None of the numbers in this table were measured. They are the mean nearest-neighbour distance and surface energy of 11 films that contain zinc, computed with CHGNet 0.3.0 in the chgnet package.

```
crystal           crystal structure    film  mean nearest-neighbour distance (Å)  surface energy (J/m²)
MgZn3O4(010)                   Amm2   7.9 Å                               1.9198                    2.1
Sr2ZnWO6(010)                P2_1/c  11.2 Å                               2.0223                    0.9
Mg3ZnO4(110)                 P4/mmm   6.3 Å                               2.1118                    0.7
La2ZnNiO6(11-20)                R-3   5.5 Å                               1.9812                    0.6
ZnCdO2(11-20)                   R3m   3.4 Å                               1.9190                    0.5
Zn2CdS3(100)                  I-4m2   7.9 Å                               2.3454                    0.3
Zn4CdSe5(100)                 I-4m2   8.1 Å                               2.4582                    0.2
ZnSe(10-10)                wurtzite   3.5 Å                               2.3987                    0.2
MgZnSe2(110)                 P4/mmm   8.2 Å                               2.6349                    0.2
Mg3ZnCd2Te6(010)                 Cm  13.6 Å                               2.7383                    0.1
Mg2Zn2CdTe5(010)               Imm2   6.7 Å                               2.6853                    0.1
```

The mean nearest-neighbour distance ranges from 1.9190 Å for ZnCdO2(11-20) up to 2.7383 Å for Mg3ZnCd2Te6(010). On the whole, the surface energy and the mean nearest-neighbour distance move in opposite directions: where the surface energy is higher, the mean nearest-neighbour distance is usually smaller. One exception is Sr2ZnWO6(010). Its surface energy of 0.9 J/m² is higher than the 0.5 J/m² of ZnCdO2(11-20), but its mean nearest-neighbour distance, at 2.0223 Å, is larger than that of ZnCdO2(11-20), at 1.9190 Å.